# Electron affinity and minimum direct gap of sheets that contain tellurium: calculated values

The following table holds the electron affinity and minimum direct gap of 9 sheets that contain tellurium. The values come from calculations in VASP with r2SCAN. Structural relaxation was done in advance, with rev-vdW-DF2.

| crystal | form | electron affinity (eV) | minimum direct gap (eV) |
|---|---|---|---|
| GeSb2Te4 | 2 layers | 4.18 | 0.43 |
| GeBi2Te4 | 2 layers | 4.14 | 0.85 |
| WTe2 | parallel, Te over Te | 3.61 | 1.18 |
| GeSnSb4Te8 | single layer | 4.12 | 0.88 |
| WMoTe4 | 2 layers | 3.76 | 1.11 |
| MoTe2 | 4 layers | 3.97 | 1.13 |
| PbSb2Te4 | 2 layers | 4.28 | 0.53 |
| SnSb2Te4 | single layer | 4.16 | 0.85 |
| PbBi2Te4 | 2 layers | 4.34 | 0.83 |

The electron affinity and the minimum direct gap tend to move in opposite directions: where the electron affinity is larger, the minimum direct gap is mostly smaller. PbBi2Te4 and GeSb2Te4 depart from this tendency. The electron affinity of PbBi2Te4 is larger (4.34 eV against 4.18 eV), but its minimum direct gap is larger (0.83 eV against 0.43 eV).